Crystals that contain magnesium: calculated formation energy, effective electron mass, electronic permittivity and volume per atom

Using Quantum ESPRESSO, we computed the formation energy, effective electron mass, electronic permittivity and volume per atom of 12 crystals that contain magnesium at the PBEsol level. The results are listed in the table.

| crystal | structure | formation energy (eV/atom) | electron mass (mₑ) | electronic relative permittivity | volume per atom (Å³) |
|---|---|---|---|---|---|
| SrMgF4 | R-3m | -3.61 | 0.496 | 2.274 | 12.95 |
| MgO | rock salt | -2.79 | 0.344 | 3.245 | 9.37 |
| MgO | wurtzite | -2.67 | 0.340 | 3.058 | 11.87 |
| MgZnO2 | P-6m2 | -2.07 | 0.242 | 3.934 | 11.17 |
| MgZnO2 | Pm | -2.06 | 0.260 | 3.870 | 11.83 |
| MgSc2S4 | spinel | -1.84 | 0.512 | 6.607 | 21.12 |
| SrMg2AsP | P3m1 | -0.97 | 0.366 | 8.464 | 23.64 |
| MgZnCdS3 | P3m1 | -0.93 | 0.179 | 5.452 | 22.12 |
| MgBeSe2 | P3m1 | -0.90 | 0.205 | 5.558 | 21.30 |
| MgZn2Se3 | P3m1 | -0.83 | 0.116 | 6.485 | 23.50 |
| MgPbSeS | P3m1 | -0.76 | 0.417 | 6.317 | 30.04 |
| Mg3BiH3 | Pm-3m | 0.33 | 0.194 | 7.731 | 21.13 |

In general, the formation energy increases with the electronic permittivity, so that a higher electronic permittivity mostly goes along with a higher formation energy. Comparing SrMg2AsP and MgPbSeS shows a deviation from this behaviour, since SrMg2AsP combines a higher electronic permittivity (8.464 against 6.317) with a formation energy that is lower (-0.97 eV/atom against -0.76 eV/atom). Of all entries, the electronic permittivity is highest for SrMg2AsP, at 8.464, and lowest for SrMgF4, at 2.274.